Mean nearest-neighbour distance, interlayer binding energy, band gap and layer spacing across sheets that contain tellurium, computed values

Each of the 10 sheets that contain tellurium in the table was calculated with rev-vdW-DF2 in VASP 6.6.1, and the columns give the mean nearest-neighbour distance, interlayer binding energy, band gap and layer spacing that came out.

```
crystal                             form  mean nearest-neighbour distance (Å)  binding energy of the two layers (J/m²)  band gap (eV)  layer spacing (Å)
WTe2             turned 180°, Te over Te                                2.735                                    0.228            1.1               7.78
WTeSe               parallel, Se over Te                                2.615                                    0.232            0.8               7.47
Ga2TeSe             parallel, Te over Ga                                2.522                                    0.243            0.8               8.24
SnBiSbTe4        turned 180°, Te over Sb                                3.096                                    0.328            0.5              14.16
HgPbTe2             parallel, Te over Hg                                2.914                                    0.264            0.3               8.48
WTeS                  parallel, S over W                                2.534                                    0.386            0.2               6.59
VTe2       turned 180°, Te over a hollow                                2.701                                    0.379            0.0               6.70
Ti2PTe2           turned 180°, Te over P                                2.595                                    0.391            0.0               9.62
GeSb2Te4            parallel, Te over Sb                                2.982                                    0.312            0.0              14.23
Cr2TeSe2         turned 180°, Te over Cr                                2.581                                    0.352            0.0               9.32
```

Crystals with a larger band gap tend to have a lower interlayer binding energy, though this is not a strict rule. An example that breaks the trend is WTeS, which has a larger band gap than GeSb2Te4 (0.2 eV and 0.0 eV) but an interlayer binding energy that is higher (0.386 J/m² and 0.312 J/m²). Of the crystals in the table, 3 contain tungsten. Their mean band gap is 0.7 eV, while the others have a mean of 0.2 eV.